## Calculated values of maximum zone-centre phonon frequency without LO shift, minimum optical phonon frequency, mean nearest-neighbour distance and density for crystals of three elements

For 7 crystals of three elements, the maximum zone-centre phonon frequency without LO shift, minimum optical phonon frequency, mean nearest-neighbour distance and density were calculated with PET-OMat-S, using UPET. The results are collected in the following table.

| crystal | max. phonon at Γ, no LO shift (cm⁻¹) | min. optical phonon at Γ (cm⁻¹) | mean nearest-neighbour distance (Å) | density (g/cm³) |
|---|---|---|---|---|
| Pd5Pt3W4 (C2) | 212.7 | 26.32 | 2.737 | 16.8 |
| TaNbN2 (P4/mmm) | 431.8 | -288.00 | 2.219 | 11.5 |
| NiIrSi2 (Pmn2_1) | 455.8 | 94.38 | 2.372 | 9.4 |
| Pd2SiGe (P2_1/m) | 333.3 | 83.81 | 2.477 | 8.2 |
| Al3Ni4Sn (Im-3m) | 307.0 | 86.36 | 2.565 | 6.9 |
| MnAlCu2 (Heusler) | 276.0 | 148.18 | 2.565 | 6.7 |
| LiNbO3 (R-3) | 750.7 | 158.90 | 1.962 | 4.2 |

Of all the crystals listed, Pd5Pt3W4 had the highest density and LiNbO3 the lowest. Where the minimum optical phonon frequency was higher, the density was mostly lower. This did not hold for Pd5Pt3W4 and TaNbN2. The minimum optical phonon frequency of Pd5Pt3W4 was higher (26.32 cm⁻¹ against -288.00 cm⁻¹), while its density was higher (16.8 g/cm³ against 11.5 g/cm³).

Negative values in the phonon table were read as imaginary frequencies. Where one appeared, the structure was taken to be unstable in the form considered.